## Crystals of space group Cm and their minimum direct gaps

We calculated the minimum direct gaps of 11 crystals of space group Cm with HSE06@PBE, using GPAW, and collected the results in the table. All structures had first been relaxed with a separate method, PBEsol. The mean atomic mass column needs no calculation of the crystal. The formula fixes it.

| crystal | mean atomic mass (u) | minimum direct gap (eV) |
|---|---|---|
| Bi3SbTe3S3 | 122.8 | 1.09 |
| Zn3PbTe2Se2 | 102.1 | 2.04 |
| InAlSb2 | 96.3 | 1.13 |
| AlIn3As4 | 83.9 | 0.85 |
| SnSeS | 76.6 | 1.11 |
| Al3InSbAs3 | 67.8 | 1.55 |
| BaZr2PbO6 | 62.3 | 5.11 |
| Cs2RbKS6 | 58.3 | 2.54 |
| Al2InAs2P | 58.3 | 1.99 |
| Zn3SnO4 | 47.4 | 2.27 |
| AlSbN2 | 44.2 | 2.22 |

The largest minimum direct gap in the table belongs to BaZr2PbO6 (5.11 eV), the smallest to AlIn3As4 (0.85 eV). Compare the minimum direct gap and mean atomic mass columns: a larger minimum direct gap tends to go with a lower mean atomic mass. One pair that goes against it is Zn3PbTe2Se2 (minimum direct gap 2.04 eV, mean atomic mass 102.1 u) and SnSeS (minimum direct gap 1.11 eV, mean atomic mass 76.6 u). Zn3PbTe2Se2 has the larger minimum direct gap, yet its mean atomic mass is higher.